Crystals that contain oxygen, with calculated formation energy and band gap

The following 10 crystals that contain oxygen were calculated with PBE in Quantum ESPRESSO, and the table reports their formation energy and band gap. Unlike the other columns, the mean atomic mass is obtained from the formula rather than from the calculations.

| crystal | mean atomic mass (u) | formation energy (eV/atom) | band gap (eV) |
|---|---|---|---|
| TiNbMo2O8 (Cmm2) | 38 | −2.2829 | 0.000 |
| LaYTi2O6 (P-3m1) | 42 | −3.1188 | 0.000 |
| LiCu3O8 (Amm2) | 27 | −0.2394 | 0.000 |
| InCuH2O2 (P-4m2) | 35 | −0.5145 | 0.000 |
| Hf2Si4GeSnO16 (P-4m2) | 38 | −2.4928 | 1.435 |
| Sc2AlBiO6 (R32) | 42 | −2.5611 | 1.695 |
| BaCaTi2O6 (Imm2) | 37 | −3.0816 | 2.522 |
| ScTaO4 (Cmmm) | 48 | −3.1431 | 2.646 |
| BaZr2PbO6 (I-42m) | 62 | −2.8732 | 3.312 |
| Ca2ZrHfO6 (R3m) | 45 | −3.1979 | 3.761 |

Taken as a whole, the entries with a higher formation energy show a smaller band gap in most cases. A case that does not fit is the comparison of Sc2AlBiO6 (formation energy −2.5611 eV/atom, band gap 1.695 eV) with LaYTi2O6 (formation energy −3.1188 eV/atom, band gap 0.000 eV), where the higher formation energy is accompanied by a larger band gap.

The band gaps obtained with PBE are, as a rule, smaller than measured band gaps. Calculations of this type leave open whether all of these crystals can be made, and a number of them exist only on paper.